Point defects in crystals that contain germanium compared by change in volume per atom, distance to the site's neighbours and maximum gap near the Fermi level

The following table brings together 8 point defects in crystals that contain germanium, with change in volume per atom, distance to the site's neighbours and maximum gap near the Fermi level for each, as calculated with PBEsol in the program GPAW.

```
crystal,crystal structure,defect,change in volume (%),mean distance to neighbours (Å),max. gap near the Fermi level (eV)
Si3Ge2,Imm2,"P-doped, cell of 30 atoms",-0.73,2.36,0.2
Si3Ge,Cm,"As-doped, cell of 24 atoms",-0.35,2.44,0.3
SiGe,I-4m2,16.7% As,0.08,2.47,0.4
ZrPtGe,half-Heusler,"Lu-doped, cell of 24 atoms",0.96,2.72,1.2
CdGeP2,I-42d,"In-doped, cell of 32 atoms",1.12,2.55,0.6
Si3Ge3N8,P-6,6.25% O,1.67,1.93,2.5
Ge3N4,Fd-3m,"Sn-doped, cell of 28 atoms",2.52,2.11,1.6
GeC,P3m1,"P-doped, cell of 30 atoms",3.78,2.27,1.6
```

In most cases, the crystals with the larger change in volume per atom are also the ones with the larger maximum gap near the Fermi level. The comparison between P-doped GeC and Si3Ge3N8 with 6.25% O breaks the pattern. The change in volume per atom is 3.78 % for P-doped GeC and 1.67 % for Si3Ge3N8 with 6.25% O, but the maximum gap near the Fermi level of P-doped GeC, 1.6 eV, is smaller than the 2.5 eV found for Si3Ge3N8 with 6.25% O. The change in volume per atom spans a range from -0.73 % for P-doped Si3Ge2 up to 3.78 % for P-doped GeC.